### Product of resistivity and mean free path and mean nearest-neighbour distance of crystals that contain zinc

Calculated product of resistivity and mean free path and mean nearest-neighbour distance for 7 crystals that contain zinc (PBE, Quantum ESPRESSO).

| crystal | structure | resistivity × mean free path (×10⁻¹⁶ Ω m²) | mean nearest-neighbour distance (Å) |
|---|---|---|---|
| Y2ZnHg | Heusler | 13.63 | 3.1704 |
| La2ZnHg | Heusler | 12.63 | 3.3346 |
| LiMg2Zn | Heusler | 12.07 | 2.8708 |
| LaZn | CsCl type | 11.60 | 3.2536 |
| YZn | CsCl type | 10.85 | 3.0942 |
| ZnCu | CsCl type | 7.24 | 2.5628 |
| ZnPt3 | Cu3Au type | 6.80 | 2.7782 |

Range of product of resistivity and mean free path: from 6.80 ×10⁻¹⁶ Ω m² for ZnPt3 up to 13.63 ×10⁻¹⁶ Ω m² for Y2ZnHg. On the whole, crystals with a larger product of resistivity and mean free path also have a larger mean nearest-neighbour distance, though not without exception. The trend fails for Y2ZnHg and La2ZnHg. Although the product of resistivity and mean free path of Y2ZnHg is larger (13.63 ×10⁻¹⁶ Ω m², against 12.63 ×10⁻¹⁶ Ω m²), its mean nearest-neighbour distance is smaller, at 3.1704 Å against 3.3346 Å. Mean product of resistivity and mean free path: 12.78 ×10⁻¹⁶ Ω m² for the 3 crystals that have the Heusler structure, 9.12 ×10⁻¹⁶ Ω m² for the rest.